Computed volume per atom, formation energy and band gap of crystals that contain mercury

The table holds calculated volume per atom, formation energy and band gap. It covers 20 crystals that contain mercury. The method is PBE+D4, and the program is CP2K. The mean atomic mass follows directly from the formula of each crystal.

| crystal | structure | volume per atom (Å³) | formation energy (eV/atom) | mean atomic mass (u) | band gap (eV) |
|---|---|---|---|---|---|
| HgO | P3_221 | 17.015 | -0.3256 | 108 | 1.1 |
| HgO | Pnma | 17.030 | -0.3266 | 108 | 1.0 |
| HgF2 | rutile | 17.320 | -1.3802 | 80 | 0.9 |
| HgO | Imm2 | 17.710 | -0.2151 | 108 | 0.2 |
| HgO | zinc blende | 18.384 | -0.2106 | 108 | 0.0 |
| ZnHg3 | Cu3Au type | 21.951 | 0.1024 | 167 | 0.0 |
| ZnHg3 | I4/mmm | 21.989 | 0.1001 | 167 | 0.0 |
| ZnHgS2 | P-4m2 | 22.619 | -0.5730 | 83 | 0.5 |
| ZnHg3 | Fm-3m | 22.786 | 0.1056 | 167 | 0.0 |
| CaHg5 | F-43m | 25.676 | -0.1466 | 174 | 0.0 |
| Cd3HgS4 | Pm | 25.760 | -0.5903 | 83 | 0.6 |
| Zn5HgTe4Se2 | P3m1 | 27.611 | -0.3866 | 100 | 0.0 |
| Hg2PCl | P3m1 | 28.674 | -0.1192 | 117 | 0.0 |
| HgSe | zinc blende | 29.782 | -0.1574 | 140 | 0.0 |
| CdHgTeS | Pmm2 | 30.299 | -0.3198 | 118 | 0.0 |
| Zn3CdHgTe5 | Cm | 31.004 | -0.4489 | 115 | 0.5 |
| Hg4TeSe3 | P-43m | 31.200 | -0.1261 | 146 | 0.0 |
| KHgBr3 | R-3c | 32.717 | -1.1856 | 96 | 0.3 |
| Hg4Te3Se | P-43m | 34.154 | -0.0917 | 158 | 0.0 |
| Cd3HgTe4 | Pm | 35.306 | -0.2857 | 131 | 0.3 |

The formation energy ranges from -1.3802 eV/atom for HgF2 to 0.1056 eV/atom for ZnHg3 (Fm-3m). The mean atomic masses mostly follow the formation energies. A crystal with a higher formation energy usually has a higher mean atomic mass. HgO (zinc blende) and CdHgTeS run against this tendency. The formation energy of HgO (zinc blende) is higher, at -0.2106 eV/atom against -0.3198 eV/atom. Yet its mean atomic mass is lower, at 108 u against 118 u.

Not every crystal listed here is known to be synthesizable. Some are hypothetical.